Each row gives one of 9 crystals of space group P4/mmm, with the formation energy, minimum direct gap and volume per atom calculated with revTPSS in VASP.

| crystal | formation energy (eV/atom) | minimum direct gap (eV) | volume per atom (Å³) |
|---|---|---|---|
| Pb2SeS | −0.54 | 0.27 | 27.98 |
| Pb4Se3S | −0.57 | 0.30 | 28.36 |
| Mg2ZrTiO6 | −2.50 | 1.04 | 12.61 |
| Ba2TaAlO6 | −3.02 | 1.29 | 12.91 |
| TaAlPb2O6 | −2.23 | 1.41 | 12.31 |
| ZrTiPb2O6 | −2.38 | 1.71 | 13.44 |
| Ca2TaAlO6 | −3.02 | 2.23 | 11.72 |
| Mg2TaAlO6 | −2.51 | 2.62 | 11.30 |
| KLaHf2O6 | −3.31 | 3.74 | 13.82 |

A larger minimum direct gap mostly goes with a lower formation energy. TaAlPb2O6 runs against this: its minimum direct gap is larger than that of Mg2ZrTiO6 (1.41 eV against 1.04 eV), yet its formation energy is higher (−2.23 eV/atom against −2.50 eV/atom).